**Work function, density of states near the Fermi level and surface energy calculated for films that contain titanium**

The following table contains calculated values of work function, density of states near the Fermi level and surface energy for 6 films that contain titanium. The calculations were carried out in GPAW 26.7.0 with PBEsol.

| crystal | crystal structure | film | work function (eV) | DOS within 0.2 eV of the Fermi level (states/eV per atom) | surface energy (J/m²) |
|---|---|---|---|---|---|
| Ti2AlC(11-20) | P6_3/mmc | 7.6 Å | 3.22 | 0.803 | 2.689 |
| Ti2Pd(100) | I4/mmm | 7.7 Å | 3.76 | 1.279 | 2.371 |
| TiPt(100) | Pmma | 13.7 Å | 4.16 | 0.982 | 2.070 |
| TiNb(110) | I4_1/amd | 4.6 Å | 4.43 | 1.408 | 2.048 |
| TiTa(010) | Cmmm | 13.7 Å | 4.65 | 1.730 | 2.280 |
| TiOs(110) | CsCl type | 10.8 Å | 4.78 | 0.625 | 3.189 |

The surface energy ranges from 2.048 J/m² for TiNb(110) to 3.189 J/m² for TiOs(110). As a rule, crystals with a higher surface energy are seen to have a lower density of states near the Fermi level, although there are exceptions. An exception to this tendency is formed by Ti2Pd(100) and TiPt(100). The surface energy of Ti2Pd(100) is higher (2.371 J/m² against 2.070 J/m²), yet its density of states near the Fermi level (1.279 states/eV per atom) is higher than that of TiPt(100) (0.982 states/eV per atom).